We calculated the formation energy and minimum direct gap of 14 crystals that contain titanium with LDA, using Quantum ESPRESSO 7.5. The results are given in the table. The mean atomic mass needs no calculation. It follows from the formula.

```
crystal                    formation energy (eV/atom)  mean atomic mass (u)  minimum direct gap (eV)
ZrTiC2 (P6_3mc)                               -0.2918                 40.78                    0.507
Ba2TiSnO6 (P4mm)                              -3.0505                 53.72                    3.157
Sr2TiSnO6 (P4mm)                              -3.0610                 43.78                    3.295
ZrTiO4 (P-4m2)                                -3.5345                 33.85                    2.487
SrTiO3 (cubic perovskite)                     -3.5792                 36.70                    2.210
TiGe3C4 (P3m1)                                 0.3064                 39.23                    1.442
TiSi2C3 (P3m1)                                -0.1401                 23.34                    0.599
TiGeO4 (Cmmm)                                 -2.7326                 30.75                    1.239
La2TiRuO6 (Fm-3m)                             -3.0912                 52.28                    0.993
Ba2TiSnO6 (P4/mmm)                            -3.0411                 53.72                    2.096
Ti2SnPbO6 (P4/mmm)                            -2.5971                 51.76                    1.210
TiSi5C6 (P3m1)                                -0.2067                 21.70                    1.331
Sc2TiSiO7 (Cm)                                -3.5957                 25.26                    4.247
NaLaTi2O6 (Pmm2)                              -3.4255                 35.36                    2.134
```

In general, a higher formation energy goes with a smaller minimum direct gap, with some exceptions. Compare TiGe3C4 and La2TiRuO6. The formation energy is 0.3064 eV/atom for TiGe3C4 and -3.0912 eV/atom for La2TiRuO6. The minimum direct gap of TiGe3C4, 1.442 eV, is nevertheless larger than that of La2TiRuO6, 0.993 eV.

A second deviation occurs for Ba2TiSnO6 (P4mm) and NaLaTi2O6. Although the formation energy of Ba2TiSnO6 (P4mm) is higher (-3.0505 eV/atom against -3.4255 eV/atom), its minimum direct gap is larger (3.157 eV against 2.134 eV). The largest minimum direct gap in the table is that of Sc2TiSiO7, 4.247 eV. The smallest is that of ZrTiC2, 0.507 eV. Averaged over the 10 crystals that contain oxygen, the minimum direct gap is 2.307 eV. The other crystals average 0.970 eV. The formation energy of SrTiO3 (-3.5792 eV/atom) is close to that of Sc2TiSiO7 (-3.5957 eV/atom). The minimum direct gap, however, is 2.210 eV for SrTiO3 and 4.247 eV for Sc2TiSiO7.